Mean nearest-neighbour distance and density of crystals of space group Cmcm

The table below gives the calculated mean nearest-neighbour distance and density of 18 crystals of space group Cmcm, obtained with PET-OMAD-S in UPET.

| crystal | mean nearest-neighbour distance (Å) | density (g/cm³) |
|---|---|---|
| Na2Li | 3.376 | 0.948 |
| Pb3SeS2 | 2.937 | 7.945 |
| MgHf | 2.893 | 7.839 |
| YAlGe | 2.767 | 5.271 |
| Al | 2.753 | 2.591 |
| Cu2AgSn | 2.690 | 9.605 |
| Na2AuP | 2.663 | 5.386 |
| Li2Ga | 2.630 | 3.093 |
| NbSi2 | 2.512 | 5.639 |
| TiSi | 2.457 | 4.341 |
| AgAuS | 2.378 | 9.428 |
| Co2NiSi6 | 2.296 | 5.058 |
| Au2SiP2 | 2.283 | 8.437 |
| SrCaZnN2 | 2.068 | 4.283 |
| CaCuO2 | 1.984 | 4.568 |
| MgSiO3 | 1.850 | 4.072 |
| WMoO6 | 1.817 | 5.580 |
| MoO3 | 1.775 | 4.236 |

The mean nearest-neighbour distance ranges from 1.775 Å for MoO3 to 3.376 Å for Na2Li. Knowing the density of a crystal here says little about its mean nearest-neighbour distance. NbSi2 and WMoO6 are close in density, 5.639 g/cm³ against 5.580 g/cm³, but not in mean nearest-neighbour distance, 2.512 Å against 1.817 Å.